This table covers 11 crystals of space group P4_2/mnm. The bulk modulus and Poisson's ratio shown for each were computed with PBEsol, and the runs were done in VASP.

```
crystal,bulk modulus (GPa),Poisson's ratio
Ge,58,0.250
MgAs2O6,196,0.266
AlN,190,0.282
GaN,176,0.284
HfO2,229,0.298
GaP,78,0.307
AlAs,66,0.336
InP,61,0.345
FeF2,112,0.364
MnF2,96,0.369
CdO,91,0.430
```

Sorting the crystals by Poisson's ratio does not put them in any recognizable order of bulk modulus. Of all the crystals listed, CdO has the highest Poisson's ratio (0.430) and Ge the lowest (0.250).